**Transverse speed of sound, shear modulus and density for crystals of space group Amm2**

Listed are 12 crystals of space group Amm2 with their transverse speed of sound, shear modulus and density, all computed at the PBEsol level in the unnamed code.

```
crystal	transverse speed of sound (km/s)	shear modulus (GPa)	density (g/cm³)
Al4AsP3	4.03	44.13	2.72
Al4SbAs3	3.06	36.25	3.87
Al2In2SbP3	2.81	32.94	4.17
In4AsP3	2.48	30.79	5.00
Ga4As3P	3.00	45.57	5.05
VMnB2	5.64	199.89	6.28
Ba2TiPbO6	3.01	65.59	7.22
ScVPb2O6	2.18	35.69	7.50
Ti2Pd3MoGe3	2.95	77.38	8.90
V2CrRh5	3.53	132.41	10.60
TaWSi2Ge2	3.83	157.47	10.73
Ta2VCN2	3.89	174.20	11.50
```

- Crystals with a higher shear modulus mostly have a higher density.
- Against this, Al4AsP3 has a higher shear modulus than In4AsP3 (44.13 GPa against 30.79 GPa) but a lower density (2.72 g/cm³ against 5.00 g/cm³).
- The highest density belongs to Ta2VCN2 (11.50 g/cm³), the lowest density to Al4AsP3 (2.72 g/cm³).